# Computed band gaps of crystals of space group P2_1/c

This table holds calculated band gaps for 8 crystals of space group P2_1/c. The calculations used WC and were run in GPAW. Before these calculations, I relaxed the crystal structures with PBEsol. I did not calculate the mean atomic mass. It comes directly from the chemical formula.

```
crystal  band gap (eV)  mean atomic mass (u)
PdPtTe4           0.00                135.32
WSe3              0.00                105.19
CsInTe3           1.04                126.11
CsInSe3           1.32                 96.93
WO3               1.49                 57.96
ZnGeN2            1.63                 41.51
CsInS3            2.01                 68.78
HfO2              3.94                 70.16
```

Along CsInS3 2.01 eV, CsInSe3 1.32 eV, CsInTe3 1.04 eV, where one element moves down its group, the band gap falls step by step. The mean atomic mass and the band gap tend to move in opposite directions in this set. An exception to this is HfO2. Its mean atomic mass (70.16 u) is higher than that of WO3 (57.96 u), yet its band gap (3.94 eV) is larger than the 1.49 eV of WO3. With WC, calculated band gaps usually come out smaller than the measured values.